### Films that contain strontium: computed surface energy and mean nearest-neighbour distance

This table holds 9 films that contain strontium. Its columns give the surface energy and mean nearest-neighbour distance. All values came from PET-MAD-S 1.6 calculations in UPET.

```json
[
  {"crystal": "SrF2(001)", "crystal structure": "Pnma", "film": "3.7 Å", "surface energy (J/m²)": 0.51, "mean nearest-neighbour distance (Å)": 2.3720},
  {"crystal": "SrAg4As2(10-11)", "crystal structure": "R-3m", "film": "7.9 Å", "surface energy (J/m²)": 1.01, "mean nearest-neighbour distance (Å)": 2.6639},
  {"crystal": "SrGeF6(110)", "crystal structure": "Fm-3m", "film": "11.9 Å", "surface energy (J/m²)": 0.60, "mean nearest-neighbour distance (Å)": 1.8680},
  {"crystal": "SrLa(11-20)", "crystal structure": "WC type", "film": "3.9 Å", "surface energy (J/m²)": 0.60, "mean nearest-neighbour distance (Å)": 3.6770},
  {"crystal": "Sr2ClF3(11-20)", "crystal structure": "R3m", "film": "8.3 Å", "surface energy (J/m²)": 0.55, "mean nearest-neighbour distance (Å)": 2.4338},
  {"crystal": "SrZnAu5(100)", "crystal structure": "I-4m2", "film": "10.7 Å", "surface energy (J/m²)": 0.93, "mean nearest-neighbour distance (Å)": 2.7957},
  {"crystal": "Sr2Si(010)", "crystal structure": "Pnma", "film": "5.2 Å", "surface energy (J/m²)": 0.48, "mean nearest-neighbour distance (Å)": 3.0561},
  {"crystal": "SrLaBi(100)", "crystal structure": "I4/mmm", "film": "4.9 Å", "surface energy (J/m²)": 0.67, "mean nearest-neighbour distance (Å)": 3.3351},
  {"crystal": "Ba2SrS3(100)", "crystal structure": "Immm", "film": "11.0 Å", "surface energy (J/m²)": 0.81, "mean nearest-neighbour distance (Å)": 3.0194}
]
```

In these crystals, the surface energy did not follow the mean nearest-neighbour distance in any clear way.